Values of band gaps across crystals that contain oxygen

Calculations with vdW-DF2 in SIESTA give the band gaps of 7 crystals that contain oxygen, collected in the table. These calculations start from structures relaxed with PBEsol. The mean atomic mass is not a calculated result but follows from the chemical formula.

| crystal | band gap (eV) | mean atomic mass (u) |
|---|---|---|
| AlInSn4O2 (P-6m2) | 0.00 | 81 |
| HfNbSnPbO6 (F-43m) | 0.00 | 69 |
| Ti2SnPb3O9 (P4/mmm) | 1.84 | 65 |
| CuSnO3 (Pca2_1) | 0.00 | 46 |
| BaZnCO3F2 (P6_3/m) | 5.39 | 38 |
| SiGe2SnO8 (C2/m) | 1.67 | 35 |
| SiO2 (rutile) | 5.63 | 20 |

A larger band gap mostly goes with a lower mean atomic mass. Compared with CuSnO3, Ti2SnPb3O9 has a larger band gap, 1.84 eV against 0.00 eV, and nevertheless a higher mean atomic mass, 65 u against 46 u.